### Effective electron mass, band gap and effective hole mass calculated for crystals of three elements

For 7 crystals of three elements, we calculated the effective electron mass, band gap and effective hole mass with PBE+U, using Quantum ESPRESSO. The results are collected in the table below. Relaxation of the crystal structures had been carried out earlier, with PBEsol.

| crystal | structure | electron mass (mₑ) | band gap (eV) | hole mass (mₑ) |
|---|---|---|---|---|
| MgZn2O3 | I-4m2 | 0.25 | 1.927 | 0.717 |
| MgZn2Se3 | I-4m2 | 0.13 | 1.799 | 0.327 |
| Cu4NCl | P-43m | 0.44 | 1.178 | 0.982 |
| Cu4BrN | P-43m | 0.37 | 1.057 | 0.916 |
| MnCd2S3 | Imm2 | 0.13 | 0.972 | 0.294 |
| FeSeS | P2_12_12 | 0.63 | 0.923 | 0.519 |
| MnCdTe2 | P3m1 | 0.09 | 0.913 | 0.213 |

The largest effective electron mass in the table belongs to FeSeS (0.63 mₑ), and the smallest to MnCdTe2 (0.09 mₑ). The effective electron mass and the effective hole mass broadly rise together: a larger effective electron mass usually goes with a larger effective hole mass. Compared with Cu4BrN, FeSeS has a larger effective electron mass (0.63 mₑ versus 0.37 mₑ) but an effective hole mass that is smaller (0.519 mₑ versus 0.916 mₑ), contrary to the general tendency.